Substitution energy and maximum gap near the Fermi level of titanium-doped crystals

This table covers 18 titanium-doped crystals. For each one it gives the substitution energy and maximum gap near the Fermi level. We calculated these with PBE, using GPAW.

| crystal | crystal structure | defect | substitution energy (eV) | max. gap near the Fermi level (eV) |
|---|---|---|---|---|
| NbFeSb | half-Heusler | Ti-doped, cell of 24 atoms | −0.104 | 0.48 |
| InCuO2 | R-3m | Ti-doped, cell of 28 atoms | −2.976 | 0.40 |
| Cs2SnI6 | Fm-3m | Ti-doped, cell of 36 atoms | −1.976 | 0.42 |
| NaCrSe2 | R-3m | Ti-doped, cell of 28 atoms | −1.175 | 0.77 |
| TaNbO5 | Pmm2 | Ti-doped, cell of 28 atoms | 1.380 | 1.80 |
| FeAsO3 | R3m | Ti-doped, cell of 30 atoms | −4.971 | 1.06 |
| AlInO3 | R32 | Ti-doped, cell of 40 atoms | 0.537 | 2.31 |
| CrCl3 | – | Ti-doped, sheet, cell of 32 atoms | −1.770 | 1.29 |
| ZrO2 | P4_2/nmc | Ti-doped, cell of 24 atoms | 1.544 | 3.49 |
| Ba2ZrSnO6 | Fm-3m | Ti-doped, cell of 40 atoms | −4.123 | 2.95 |
| Ta2O5 | Cmmm | Ti-doped, cell of 28 atoms | 1.790 | 2.23 |
| Cs2AgBiCl6 | Fm-3m | Ti-doped, cell of 40 atoms | −2.029 | 1.59 |
| ZrHfO4 | P-4m2 | Ti-doped, cell of 24 atoms | 1.469 | 3.44 |
| Na3ScCl6 | P2_1/c | Ti-doped, cell of 40 atoms | 2.340 | 2.79 |
| Y2O3 | Ia-3 | Ti-doped, cell of 40 atoms | 2.619 | 3.39 |
| NbTl3Se4 | I-43m | Ti-doped, cell of 32 atoms | 0.399 | 1.96 |
| La2O3 | Ia-3 | Ti-doped, cell of 40 atoms | 2.797 | 3.09 |
| YAlO3 | Imma | Ti-doped, cell of 40 atoms | 3.325 | 2.77 |

There is a trend in the table. Crystals with a higher substitution energy tend to have a larger maximum gap near the Fermi level. An exception is Ti-doped NbFeSb. Its substitution energy is higher than that of Ti-doped Ba2ZrSnO6, at −0.104 eV against −4.123 eV. Its maximum gap near the Fermi level is smaller, though, at 0.48 eV against 2.95 eV. All defects here are neutral. The energies assume that atoms are exchanged with the pure elements.